**Values of volume per atom, birefringence and minimum direct gap in crystals of space group P6_3/mmc that contain oxygen**

This entry gives the calculated volume per atom, birefringence and minimum direct gap for 6 crystals of space group P6_3/mmc that contain oxygen, obtained with r2SCAN in the unnamed code.

| crystal | volume per atom (Å³) | birefringence, extraordinary less ordinary index | minimum direct gap (eV) |
|---|---|---|---|
| LiScO2 | 12.5 | −0.27 | 4.344 |
| LiYO2 | 15.0 | −0.22 | 3.900 |
| LiLaO2 | 17.9 | −0.26 | 3.794 |
| YAgO2 | 16.5 | −0.06 | 3.223 |
| ScAgO2 | 13.8 | −0.09 | 3.100 |
| LiO | 8.0 | 0.30 | 2.837 |

A higher birefringence generally goes along with a smaller minimum direct gap in this table, although the trend is not strict. LiYO2 runs against this trend. Its birefringence is higher than that of LiLaO2 (-0.22 against -0.26), yet its minimum direct gap is larger (3.900 eV against 3.794 eV). The birefringence ranges from -0.27 for LiScO2 to 0.30 for LiO. The birefringence neither rises nor falls all the way along LiScO2 -0.27, LiYO2 -0.22, LiLaO2 -0.26, where a single element descends its group.